Crystals of space group Cmmm: mean nearest-neighbour distance and density

The entries in the table are the mean nearest-neighbour distance and density of 7 crystals of space group Cmmm, computed with MS2 in GPAW. The mean atomic mass is simply obtained from the formula, whereas the other values come from the calculations.

| crystal | mean atomic mass (u) | mean nearest-neighbour distance (Å) | density (g/cm³) |
|---|---|---|---|
| TiSiO4 | 23.32 | 1.8303 | 4.2 |
| TiVSi2 | 38.74 | 2.5156 | 4.7 |
| SnSiO4 | 35.13 | 1.8415 | 5.9 |
| TiTaAl2 | 70.70 | 2.8082 | 7.3 |
| TiAl2W | 71.42 | 2.7407 | 7.7 |
| TaGe | 126.79 | 2.5917 | 11.2 |
| TaW | 182.39 | 2.7649 | 18.4 |

On the whole, the mean atomic mass is higher where the mean nearest-neighbour distance is larger. An exception is found in TiTaAl2 and TaGe, where the crystal with the larger mean nearest-neighbour distance, TiTaAl2 (2.8082 Å against 2.5917 Å), has the lower mean atomic mass, 70.70 u against 126.79 u. The mean nearest-neighbour distance ranges from 1.8303 Å for TiSiO4 to 2.8082 Å for TiTaAl2.